Values of maximum gap near the Fermi level and defect formation energy are given for 11 point defects in crystals that contain indium. All were obtained from r2SCAN calculations performed with VASP 6.6.1.

| crystal | crystal structure | defect | max. gap near the Fermi level (eV) | defect formation energy (eV) |
|---|---|---|---|---|
| Al3InSb2AsP | Pmm2 | In-on-P antisite, cell of 32 atoms | 0.4 | 2.57 |
| Al2In3AsP4 | Cm | P vacancy (site 2 of 4), cell of 29 atoms | 0.5 | 3.21 |
| AlGaIn2AsP3 | Amm2 | P vacancy (next to 1 Al, 1 Ga and 2 In), cell of 31 atoms | 0.6 | 3.24 |
| Al2GaInSb4 | I-42m | In-on-Al antisite, cell of 32 atoms | 0.9 | 0.09 |
| AlIn2N3 | Cm | Cu interstitial, cell of 37 atoms | 0.9 | 3.87 |
| Al4GaInN6 | Cm | Al vacancy (site 3 of 4), cell of 23 atoms | 1.2 | 9.22 |
| YSc2InN4 | R-3m | In-on-Sc antisite, cell of 32 atoms | 1.3 | 4.51 |
| Sc2Al3InN6 | Cm | N vacancy (next to 2 Al, 2 In and 2 Sc), cell of 35 atoms | 1.5 | 3.37 |
| InBF4 | Pnma | F vacancy (site 1 of 3), cell of 23 atoms | 2.0 | 6.11 |
| ScZnInO4 | R3m | In vacancy, cell of 27 atoms | 2.1 | 9.28 |
| Ga4InN5 | I-4 | N vacancy (next to 3 Ga and 1 In), cell of 29 atoms | 2.2 | 3.50 |

Where the maximum gap near the Fermi level is larger, the defect formation energy is mostly higher too. Although the N vacancy in Ga4InN5 has a larger maximum gap near the Fermi level than the Al vacancy in Al4GaInN6 (2.2 eV and 1.2 eV), its defect formation energy of 3.50 eV is lower than the 9.22 eV of the Al vacancy in Al4GaInN6. Another exception concerns the In-on-Al antisite in Al2GaInSb4 and the P vacancy in Al2In3AsP4. The maximum gap near the Fermi level of the In-on-Al antisite in Al2GaInSb4, 0.9 eV, is larger than that of the P vacancy in Al2In3AsP4, 0.5 eV, yet the defect formation energy of the In-on-Al antisite in Al2GaInSb4, 0.09 eV, is lower than that of the P vacancy in Al2In3AsP4, 3.21 eV. Energies are for neutral defects. Atoms removed from or added to the crystal are taken from or returned to the pure elements.